# Table of transverse speed of sound and shear modulus for crystals that contain gallium

For 13 crystals that contain gallium, the transverse speed of sound and shear modulus were calculated with PET-OMat-S+D3(BJ) using UPET. The results are given in the table. These results do not show that every listed crystal can be prepared. Some of the structures are hypothetical.

\begin{tabular}{lrrr}
\hline
crystal & structure & transverse speed of sound (km/s) & shear modulus (GPa) \\
\hline
LiGa2AgS4 & I-42m & 2.39 & 22.6 \\
Ga2CdSnAs4 & I-42m & 2.15 & 25.1 \\
GaBAsN & Amm2 & 2.51 & 26.9 \\
AlGaIn2S6 & R3 & 2.50 & 27.5 \\
AlGa2In3As6 & P3m1 & 2.38 & 29.2 \\
GaInAs2 & P3m1 & 2.34 & 29.4 \\
AlGaSbAs & Pm & 2.61 & 32.0 \\
Al4GaInSb2As4 & Cm & 2.68 & 32.5 \\
Al6GaAs7 & I-4m2 & 3.18 & 39.7 \\
Ga2InP3 & P3m1 & 3.02 & 39.8 \\
Al2GaP2N & P3m1 & 3.94 & 51.2 \\
GaCuW2O8 & P2 & 2.98 & 70.0 \\
ScAl2Ga2N5 & P-1 & 5.18 & 146.6 \\
\hline
\end{tabular}

- The highest shear modulus in the table is found for ScAl2Ga2N5, with 146.6 GPa. The lowest shear modulus is that of LiGa2AgS4, with 22.6 GPa.
- In general, the transverse speed of sound is higher where the shear modulus is higher.
- GaInAs2 and GaBAsN do not follow this trend. GaInAs2 has the higher shear modulus (29.4 GPa against 26.9 GPa), but its transverse speed of sound is lower (2.34 km/s against 2.51 km/s).
- The mean shear modulus is 74.9 GPa over the 3 entries that contain nitrogen and 34.8 GPa over all other entries.